### Computed minimum direct gap and effective hole mass for a set of crystals of three elements

The minimum direct gap and effective hole mass given here for 8 crystals of three elements were obtained by calculation, with LDA as the method and Elk 10.4.9 as the code. These calculations start from structures relaxed in a preceding step with PBE.

```
crystal      structure  minimum direct gap (eV)  hole mass (mₑ)
HfPtGe    half-Heusler                     0.94           0.285
GaB3P4           P-43m                     0.36           0.245
ScPtSb    half-Heusler                     0.49           0.172
Li4BrCl3          Cmmm                     5.10           0.867
Ca3PF3           Pm-3m                     2.07           0.476
HfPtSn    half-Heusler                     1.80           0.387
Ca3PCl3          Pm-3m                     1.65           0.419
Al3As2P           P3m1                     1.84           0.250
```

Looking at the minimum direct gap column, Li4BrCl3 stands at the top with 5.10 eV, whereas GaB3P4, at 0.36 eV, has the smallest minimum direct gap of the table. Across the table, crystals with a larger effective hole mass mostly have a larger minimum direct gap as well, although the link is not strict. A counterexample appears with Ca3PCl3 and Al3As2P: with 0.419 mₑ against 0.250 mₑ, Ca3PCl3 has the larger effective hole mass, and still its minimum direct gap is smaller, at 1.65 eV compared with 1.84 eV.